Results for crystals of space group I-42d: lattice parameter c and formation energy

For 9 crystals of space group I-42d we calculated the lattice parameter c and formation energy with N12 in VASP, and the results are in the table below.

| crystal | c (Å) | formation energy (eV/atom) |
|---|---|---|
| AlAgS2 | 10.3152 | −0.66 |
| MgGeAs2 | 11.0475 | −0.17 |
| GaAgSe2 | 11.0720 | −0.41 |
| ZnGeAs2 | 11.1670 | −0.14 |
| ZnSnP2 | 11.2365 | −0.20 |
| CdGeAs2 | 11.2980 | −0.06 |
| Cd2SeS | 11.9218 | −0.54 |
| MgGeBi2 | 12.5475 | 0.20 |
| ZnSnSb2 | 12.6472 | −0.03 |

MgGeBi2 comes out with the highest formation energy, at 0.20 eV/atom, while AlAgS2 has the lowest formation energy, at −0.66 eV/atom. On the whole, the formation energy and the lattice parameter c go up together: a higher formation energy tends to come with a larger lattice parameter c. The trend breaks for MgGeAs2 and Cd2SeS. MgGeAs2 has a formation energy of −0.17 eV/atom and Cd2SeS one of −0.54 eV/atom, yet the lattice parameter c is 11.0475 Å for MgGeAs2 and 11.9218 Å for Cd2SeS, so smaller for MgGeAs2. Crystals that contain germanium (4 of them) have a mean formation energy of −0.04 eV/atom, compared with −0.37 eV/atom for the others.